### Crystals of three elements: mean nearest-neighbour distance, elastic constant C11 and elastic constant C12

Below are mean nearest-neighbour distance, elastic constant C11 and elastic constant C12 for 11 crystals of three elements, as obtained from calculations with r2SCAN in the unnamed plane-wave code.

| crystal | structure | mean nearest-neighbour distance (Å) | C11 (GPa) | C12 (GPa) |
|---|---|---|---|---|
| CoPtF6 | R-3 | 1.9624 | 69.46 | 10 |
| CoPtH6 | R-3 | 1.6472 | 98.79 | 24 |
| CsSnF3 | cubic perovskite | 2.5624 | 88.43 | 28 |
| LaCd2Ge2 | P-3m1 | 2.8084 | 107.26 | 41 |
| InCuSe2 | I-42d | 2.4720 | 79.27 | 52 |
| Ge2SeS | P4/mmm | 2.7576 | 129.51 | 57 |
| ThLaAg4 | P6/mmm | 2.9694 | 123.20 | 73 |
| NaCoO2 | R-3m | 2.0257 | 364.43 | 91 |
| HfPbO3 | cubic perovskite | 2.2372 | 348.03 | 94 |
| MgZn2O3 | P3m1 | 1.9703 | 223.04 | 111 |
| Al2NiRu | Heusler | 2.5314 | 291.62 | 153 |

Within this set, elastic constant C12 does not follow mean nearest-neighbour distance in any clear way.